Crystals of three elements: density of states near the Fermi level and net spin moment per atom

This table holds calculated density of states near the Fermi level and net spin moment per atom of 11 crystals of three elements. Method: PBE+D2, program: Quantum ESPRESSO. Structures had been relaxed with PBE before these calculations.

| crystal | structure | DOS within 0.2 eV of the Fermi level (states/eV per atom) | net moment per atom (μB) |
|---|---|---|---|
| AlCoAg | P3m1 | 0.775 | 0.389 |
| MnNi2Sb | Heusler | 0.583 | 0.997 |
| CaMnSi | P4/nmm | 0.723 | 0.663 |
| YCo4Si | P-6m2 | 1.155 | 0.663 |
| MnPd2Sb | Heusler | 0.413 | 1.084 |
| Ti2MnFe | P4/mmm | 0.620 | 0.138 |
| Co3Ni3Pd2 | Pm | 1.254 | 1.044 |
| AlCoNi | P3m1 | 0.954 | 0.517 |
| AlCoCu | P3m1 | 0.878 | 0.410 |
| Fe2Co3Cu3 | P4mm | 0.835 | 1.293 |
| ScCo4Si | P-6m2 | 1.163 | 0.684 |

In this table the net spin moment per atom and the density of states near the Fermi level show no clear relation. Among the 4 crystals that contain manganese, the mean density of states near the Fermi level is 0.585 states/eV per atom. Among the others it is 1.002 states/eV per atom. Co3Ni3Pd2 has the highest density of states near the Fermi level in the table, 1.254 states/eV per atom, and MnPd2Sb the lowest, 0.413 states/eV per atom.